### Calculated maximum atomic spin moments of crystals that contain oxygen

The table lists maximum atomic spin moments for 14 crystals that contain oxygen, calculated with PBE in SIESTA. Geometries come from an earlier relaxation with LDA. The mean atomic mass is not a calculated result but follows from the formula.

<table>
<tr><th>crystal</th><th>structure</th><th>mean atomic mass (u)</th><th>max. spin moment of an atom (μB)</th></tr>
<tr><td>MnO</td><td>I-4m2</td><td>35.47</td><td>3.9</td></tr>
<tr><td>Fe2SiO4</td><td>Fmm2</td><td>29.11</td><td>3.4</td></tr>
<tr><td>CoNiC2O6</td><td>R-3</td><td>23.76</td><td>2.6</td></tr>
<tr><td>BaSr2Co3O6</td><td>C2</td><td>48.78</td><td>2.4</td></tr>
<tr><td>Ba2SrCo3O6</td><td>C2</td><td>52.92</td><td>2.4</td></tr>
<tr><td>SrCoO2</td><td>P3_121</td><td>44.64</td><td>2.4</td></tr>
<tr><td>BaCoO2</td><td>P3_121</td><td>57.07</td><td>2.4</td></tr>
<tr><td>LaFeO3</td><td>cubic perovskite</td><td>48.55</td><td>2.4</td></tr>
<tr><td>Sr2CrWO6</td><td>P4/mmm</td><td>50.71</td><td>2.3</td></tr>
<tr><td>TiTaNbVO8</td><td>Cm</td><td>41.72</td><td>1.8</td></tr>
<tr><td>HfTi2VO8</td><td>Cmmm</td><td>37.76</td><td>0.8</td></tr>
<tr><td>CaCdNi4O8</td><td>F-43m</td><td>36.80</td><td>0.7</td></tr>
<tr><td>CdNi4HgO8</td><td>F-43m</td><td>48.27</td><td>0.7</td></tr>
<tr><td>RbCr2O6</td><td>Fd-3m</td><td>31.72</td><td>0.5</td></tr>
</table>

Of all entries, MnO reaches the largest maximum atomic spin moment, 3.9 μB, while RbCr2O6 has the smallest maximum atomic spin moment, 0.5 μB. The table shows no clear relation between maximum atomic spin moment and mean atomic mass. Crystals that contain nickel (3 in the table) average 1.3 μB in maximum atomic spin moment, while the others average 2.2 μB.